Oxygen vacancies: defect formation energy and gap between filled and empty levels

The table below lists the defect formation energy and gap between filled and empty levels of 9 oxygen vacancies, as calculated with PBE in CP2K 2026.2.

```
crystal    crystal structure                                               defect  defect formation energy (eV)  gap between filled and empty levels (eV)
ScGa3O6                   Cm           O vacancy (next to 3 Ga), cell of 29 atoms                          3.91                                     2.750
BaSrTi2O6               I4mm            O vacancy (6-fold site), cell of 39 atoms                          5.07                                     0.000
Y2TaNbO8                  P2            O vacancy (site 2 of 4), cell of 23 atoms                          6.23                                     0.705
CaGa4O7                 C2/c            O vacancy (site 3 of 4), cell of 23 atoms                          4.03                                     2.453
TaAsO5                  Pnma            O vacancy (site 4 of 4), cell of 27 atoms                          1.43                                     2.785
Y4AsClO4                P2/m            O vacancy (site 2 of 2), cell of 29 atoms                          6.27                                     0.570
Na2NbSbO6                 R3            O vacancy (3-fold site), cell of 39 atoms                          3.14                                     1.806
Mg3Zn2O5                C2/m  O vacancy (next to 2 Mg and 4 Zn), cell of 29 atoms                          4.66                                     1.870
HfO2                  P2_1/c            O vacancy (4-fold site), cell of 23 atoms                          6.42                                     1.458
```

Of all the entries, the O vacancy in HfO2 shows the highest defect formation energy (6.42 eV) and the O vacancy in TaAsO5 the lowest (1.43 eV). A larger gap between filled and empty levels is usually accompanied by a lower defect formation energy in this table. Not every crystal fits. The O vacancy in HfO2 has a larger gap between filled and empty levels than the O vacancy in BaSrTi2O6 (1.458 eV against 0.000 eV), but a higher defect formation energy (6.42 eV against 5.07 eV). With gaps between filled and empty levels of 2.750 eV and 2.785 eV, the O vacancy in ScGa3O6 and the O vacancy in TaAsO5 are almost alike in this respect, whereas their defect formation energies, 3.91 eV and 1.43 eV, are clearly apart. Each defect is taken to be neutral, and its energy is for atoms exchanged with the pure elements.